### Computed volume per atom and density of selected crystals that contain cadmium

This table collects calculated volume per atom and density for 12 crystals that contain cadmium. The calculations were carried out in UPET 0.3.1 with PET-OMAD-S. Unlike the other columns, the mean atomic mass comes straight from the formula rather than from the calculations.

```
crystal,structure,volume per atom (Å³),density (g/cm³),mean atomic mass (u)
KCdCl3,cubic perovskite,27.42,3.12,52
CdSiP2,I-42d,20.92,4.02,51
MgCdSeS,Pc,25.27,4.07,62
CdSiCS,P3m1,15.42,4.97,46
Zn4Cd4TeSe3S4,Pm,24.11,5.18,75
Be2Cd4Te3Se3,P3m1,27.07,5.56,91
CdSnSe2,R3m,28.43,5.68,97
ZnCd2Te2Se,Imm2,29.99,5.76,104
CaCd2BiAs,P3m1,26.54,6.87,110
MgCd3O4,Pm-3m,12.31,7.18,53
ZnCdO2,P4/mmm,11.54,7.55,52
CdHg5Te6,P1,29.94,8.69,157
```

There is a general tendency for the volume per atom to be larger where the mean atomic mass is higher. Zn4Cd4TeSe3S4 goes against this. Its mean atomic mass is higher than that of KCdCl3 (75 u against 52 u), yet its volume per atom is smaller (24.11 Å³ against 27.42 Å³). A further exception is found with CaCd2BiAs and CdSnSe2. Here CaCd2BiAs has the higher mean atomic mass (110 u against 97 u), yet its volume per atom is smaller than that of CdSnSe2 (26.54 Å³ against 28.43 Å³). If the table is split into the 4 crystals that contain tellurium and the remainder, the mean volume per atom is 27.78 Å³ for the first group and 20.98 Å³ for the second. ZnCd2Te2Se comes out with the largest volume per atom in the table, 29.99 Å³, whilst ZnCdO2 has the smallest volume per atom, 11.54 Å³.